For 8 crystals that contain chromium, the table gives the maximum atomic spin moment and density of states near the Fermi level as calculated with vdW-DF-cx in SIESTA. Prior to these calculations, the structures were relaxed with PBEsol. The mean atomic mass follows from the formula and is not a calculated result.

```
crystal            max. spin moment of an atom (μB)  DOS within 0.2 eV of the Fermi level (states/eV per atom)  mean atomic mass (u)
CrFeTeSe (P3m1)                                3.25                                                       0.51                  78.6
VCrSe2 (P-3m1)                                 3.04                                                       0.92                  65.2
Nb4CrN5 (I4/mmm)                               2.51                                                       0.45                  49.4
CrFeCoNi (Pmm2)                                2.16                                                       0.95                  56.4
CrFeGe (P6_3/mmc)                              2.07                                                       0.82                  60.2
Sr2CrO4 (I4/mmm)                               1.73                                                       0.37                  41.6
CrMo2N (P6_3/mmc)                              0.92                                                       1.08                  64.5
CrB2 (P6/mmm)                                  0.63                                                       0.86                  24.5
```

- A higher mean atomic mass mostly goes with a larger maximum atomic spin moment.
- One exception is CrMo2N, whose mean atomic mass (64.5 u) is higher than that of Nb4CrN5 (49.4 u) while its maximum atomic spin moment (0.92 μB) is smaller than that of Nb4CrN5 (2.51 μB).
- A pair with similar mean atomic mass but clearly different maximum atomic spin moment is VCrSe2 (65.2 u, 3.04 μB) and CrMo2N (64.5 u, 0.92 μB).